The minimum direct gaps shown here for 7 crystals that contain indium come from MS2 calculations run in GPAW. The crystal structures were relaxed with PBEsol before these calculations. Unlike the other columns, the mean atomic mass is simply worked out from each formula.

| crystal | structure | mean atomic mass (u) | minimum direct gap (eV) |
|---|---|---|---|
| AlIn2Sb3 | I-4m2 | 104 | 0.663 |
| Ga3InAs4 | P-4m2 | 78 | 0.559 |
| GaIn2P3 | Imm2 | 65 | 1.356 |
| GaIn2P3 | P3m1 | 65 | 1.038 |
| Ga3InP4 | Cm | 56 | 1.728 |
| ScInN2 | Pm | 47 | 1.884 |
| InAlN2 | Cm | 42 | 1.310 |

The minimum direct gap ranges from 0.559 eV for Ga3InAs4 up to 1.884 eV for ScInN2. In most cases, the crystals with a higher mean atomic mass show a smaller minimum direct gap. Ga3InP4 doesn't follow this tendency: its mean atomic mass is higher than that of InAlN2 (56 u against 42 u), yet its minimum direct gap is larger (1.728 eV against 1.310 eV).